The following table gives calculated values for the surface energy and mean nearest-neighbour distance of 14 films with (110) faces. The calculations were carried out in MACE with MACE-MPA-0.

```
crystal       crystal structure    film  surface energy (J/m²)  mean nearest-neighbour distance (Å)
V(110)                      bcc   8.4 Å                  2.480                                 2.51
CoRu(110)                P4/mmm  10.8 Å                  2.465                                 2.50
AlN(110)            zinc blende  14.0 Å                  2.181                                 1.88
Hf2Pd(110)               I4/mmm  11.5 Å                  1.645                                 2.80
MoSiGe(110)                I4mm   9.1 Å                  1.550                                 2.59
GaN(110)            zinc blende   8.0 Å                  1.546                                 1.91
Ti2Ag(110)               I4/mmm  10.4 Å                  1.476                                 2.77
ZrHfN2(110)              P4/mmm   4.5 Å                  1.354                                 2.17
MgSc(110)             CsCl type  10.1 Å                  0.975                                 3.09
SiO2(110)                rutile  12.0 Å                  0.959                                 1.75
BaO(110)              rock salt   7.8 Å                  0.585                                 2.49
AlCuS2(110)               I-42d   9.4 Å                  0.509                                 2.24
SnS2(110)                 I-42d  10.9 Å                  0.422                                 2.37
InCuTe2(110)              I-42d   8.7 Å                  0.282                                 2.63
```

Of the crystals in the table, MgSc(110) has the largest mean nearest-neighbour distance, 3.09 Å, and SiO2(110) has the smallest, 1.75 Å. For the crystals listed, mean nearest-neighbour distance and surface energy appear to be unrelated. For MoSiGe(110) the mean nearest-neighbour distance is 2.59 Å and for InCuTe2(110) it is 2.63 Å, almost the same value. The surface energy, on the other hand, is 1.550 J/m² for MoSiGe(110) and 0.282 J/m² for InCuTe2(110).